Listed below are 9 point defects in crystals that contain silicon with their outward shift of the neighbours and maximum shift of a host atom, all calculated with MACE-MPA-0 in MACE 0.3.16.

```
crystal   crystal structure                                               defect  mean outward shift of neighbours (Å)  max. shift of a host atom (Å)
Si                      R-3           Si vacancy (site 2 of 2), cell of 31 atoms                                 -0.45                            1.5
Li2SiO3              Cmc2_1                  Li-on-Si antisite, cell of 36 atoms                                  0.00                            0.9
SiGeO4              P-42_1m  O vacancy (next to 1 Ge and 2 Si), cell of 23 atoms                                  0.04                            0.4
Si5GeN8                 I-4           Si vacancy (site 1 of 2), cell of 55 atoms                                  0.20                            0.3
TiSiN2O                P2_1                  Si-on-Ti antisite, cell of 30 atoms                                 -0.16                            0.2
HfTi7Si8                 Pm           Si vacancy (site 3 of 8), cell of 31 atoms                                 -0.04                            0.2
Si2GeSn                 R3m                  Ge-on-Sn antisite, cell of 52 atoms                                 -0.14                            0.1
ZrTiSi4                Amm2           Si vacancy (site 4 of 4), cell of 29 atoms                                 -0.03                            0.1
ThRhSi3                I4mm                  Si-on-Rh antisite, cell of 25 atoms                                  0.06                            0.1
```

Sorted by maximum shift of a host atom, the crystals fall in no recognizable order of outward shift of the neighbours.